Volume per atom, formation energy and density of crystals that contain silver

Below are calculated values of volume per atom, formation energy and density for 9 crystals that contain silver. The calculations used PET-OMat-S+D3(BJ) in UPET.

```
crystal        structure  volume per atom (Å³)  formation energy (eV/atom)  density (g/cm³)
Cs2Ag4IBrCl4          Pm                30.782                     -1.0917            4.702
Cs2InAgBr3Cl3       Fmm2                31.338                     -1.5351            4.422
Ca3Ag3As2P            P3                20.180                     -0.8118            5.711
RbIn2AgBr8           P-1                30.940                     -1.1330            4.751
Ca3Ag3As2P         P-62c                20.197                     -0.8127            5.706
K2Ag4IBrCl4           Pm                28.613                     -1.0470            4.151
AgBr           rock salt                23.495                     -0.4895            6.636
K2VAgS4             Fddd                24.923                     -1.0113            3.042
SrAgAs          P6_3/mmc                24.178                     -0.7823            6.191
```

Where the volume per atom is larger, the formation energy is mostly lower. AgBr has a larger volume per atom than Ca3Ag3As2P (P3), at 23.495 Å³ against 20.180 Å³. Yet its formation energy is higher, at -0.4895 eV/atom against -0.8118 eV/atom.